Each of the 9 films with (10-10) faces in the table was calculated with PBEsol in SIESTA 5.4.2, and the table gives the resulting maximum atomic spin moment, density of states near the Fermi level and work function. All crystals were first relaxed with PBE, and the calculations were then performed on the relaxed structures.

```
crystal,crystal structure,film,max. spin moment of an atom (μB),DOS within 0.2 eV of the Fermi level (states/eV per atom),work function (eV)
Zr2VN3(10-10),–,"8 Å, V at the surface",1.0,0.612,3.15
Co2Pd(10-10),P6_3/mmc,14.5 Å,2.0,1.307,4.34
Co2Rh(10-10),CdI2 type,6.8 Å,2.0,1.384,4.41
CoRh(10-10),R-3m,4.6 Å,2.1,1.557,4.55
NbMnAs2(10-10),P-3m1,6.2 Å,3.5,0.558,4.74
CoRu(10-10),P-3m1,4.6 Å,1.8,1.409,4.76
CrSb(10-10),NiAs type,10.4 Å,3.2,0.435,4.81
MnCdTe2(10-10),P-3m1,7.3 Å,4.3,0.340,4.89
NiAu(10-10),R-3m,6.5 Å,0.7,1.600,5.06
```

As a rule, though not without exceptions, the density of states near the Fermi level is lower for crystals whose maximum atomic spin moment is larger. A departure from this pattern is seen for CoRh(10-10) and Zr2VN3(10-10). Their maximum atomic spin moments are 2.1 μB and 1.0 μB, so CoRh(10-10) has the larger maximum atomic spin moment, but the densities of states near the Fermi level are 1.557 states/eV per atom and 0.612 states/eV per atom, so the density of states near the Fermi level of CoRh(10-10) is higher. The maximum atomic spin moment ranges from 0.7 μB for NiAu(10-10) to 4.3 μB for MnCdTe2(10-10).